## Band gaps of crystals that contain indium

Using Quantum ESPRESSO with WC, we obtained the band gaps of 10 crystals that contain indium, listed in the table below. Structures used here come from earlier relaxations with PBEsol. Unlike the other columns, the mean atomic mass comes from the formula and not from the calculations.

```
crystal            mean atomic mass (u)  band gap (eV)
InPt2Ir (P4/mmm)                 174.30          0.000
Sr2InCdHg4 (R-3m)                150.60          0.000
InCuPt2 (P4/mmm)                 142.13          0.000
In2CuAu (P3m1)                   122.54          0.000
CsInS2 (R-3m)                     77.96          1.898
GaIn2As2N (P3m1)                  77.20          0.000
ScAl2InSe6 (R3)                   68.76          1.298
Al3In2As3P2 (R3m)                 59.73          0.891
InAlN2 (P3m1)                     42.45          0.866
Al3InO6 (R3)                      29.18          3.640
```

Among the 4 crystals that contain aluminium, the band gap averages 1.674 eV. Outside this group the average is 0.316 eV. In most pairs of crystals, the one with the larger band gap has the lower mean atomic mass. An exception appears between CsInS2 (band gap 1.898 eV, mean atomic mass 77.96 u) and InAlN2 (band gap 0.866 eV, mean atomic mass 42.45 u). The band gap is larger for CsInS2, but its mean atomic mass is higher. Calculations with WC usually underestimate band gaps relative to measurement.